## Computed effective electron mass and electronic permittivity of selected crystals that contain aluminium

This brief collects calculated values of effective electron mass and electronic permittivity for 9 crystals that contain aluminium. All calculations were done with r2SCAN in the unnamed code.

```
crystal	structure	electron mass (mₑ)	electronic relative permittivity
Al2GaIn2P5	R3m	0.158	8.58
Zn2AlAgSO3	Cm	0.236	4.76
LaYAl2O6	R32	1.185	4.16
Al2GaN3	P6_3mc	0.270	4.56
ScAl2InN4	P3m1	0.298	5.34
Al5InN6	P31m	0.303	4.62
NaAlO2	R-3m	0.412	2.79
Al3GaIn2N6	P31m	0.203	5.26
AlAgS2	P3m1	0.225	6.81
```

Of all entries, Al2GaIn2P5 shows the smallest effective electron mass, 0.158 mₑ, while LaYAl2O6 shows the largest, 1.185 mₑ. As a rule, the electronic permittivity is lower where the effective electron mass is larger, though the trend is not strict. One exception is ScAl2InN4. Its effective electron mass of 0.298 mₑ is larger than the 0.236 mₑ of Zn2AlAgSO3, but its electronic permittivity, 5.34, is higher than that of Zn2AlAgSO3, 4.76. Of the crystals listed, 3 contain oxygen. Their mean effective electron mass is 0.611 mₑ, compared with 0.243 mₑ for the others.